The minimum optical phonon frequency and transverse speed of sound given here for 15 crystals that contain germanium are calculated values, obtained with PET-MAD-S 1.6 in UPET. No calculation is involved in the mean atomic mass, which is given by the formula of each crystal.

```
crystal	mean atomic mass (u)	min. optical phonon at Γ (cm⁻¹)	transverse speed of sound (km/s)
CsRbGe2Cl6 (Pm)	58	18.7	1.2
Al5GeSn2 (P3m1)	56	49.6	1.8
Ga4GeSb2Se (I-42m)	84	61.7	2.4
CuGeAsSe (R3m)	73	57.5	2.4
Si6Ge3Sn7 (Pm)	76	25.6	2.5
Ca3Hf3Ge2C2 (P-4m2)	82	48.2	3.0
ZrWGe4 (P2)	94	86.6	3.1
Cd2SiGeO6 (R3)	42	120.2	3.2
CaMoGeO6 (P312)	34	-27.1	3.3
HfTiSi2Ge2 (F222)	71	102.5	3.4
Ti2VGe6 (C222)	65	107.0	3.5
Si5GeP8 (Cc)	33	64.1	3.7
Ge2SnN4 (R3m)	46	129.8	4.3
ZrHfSiGeO8 (P-1)	42	80.7	4.5
Si9GeC4 (Cm)	27	140.0	5.4
```

In most cases, the minimum optical phonon frequency is higher where the transverse speed of sound is higher. An exception is formed by CaMoGeO6 and Ga4GeSb2Se: CaMoGeO6 has the higher transverse speed of sound (3.3 km/s against 2.4 km/s), yet its minimum optical phonon frequency is lower (−27.1 cm⁻¹ against 61.7 cm⁻¹).

Averaged over the 6 crystals that contain silicon, the transverse speed of sound is 3.8 km/s, compared with 2.8 km/s for the rest of the table. The highest transverse speed of sound in the table is found for Si9GeC4 (5.4 km/s), the lowest for CsRbGe2Cl6 (1.2 km/s). Imaginary phonon frequencies are listed in the table as negative values. Their presence shows that the structure is not stable in the given form.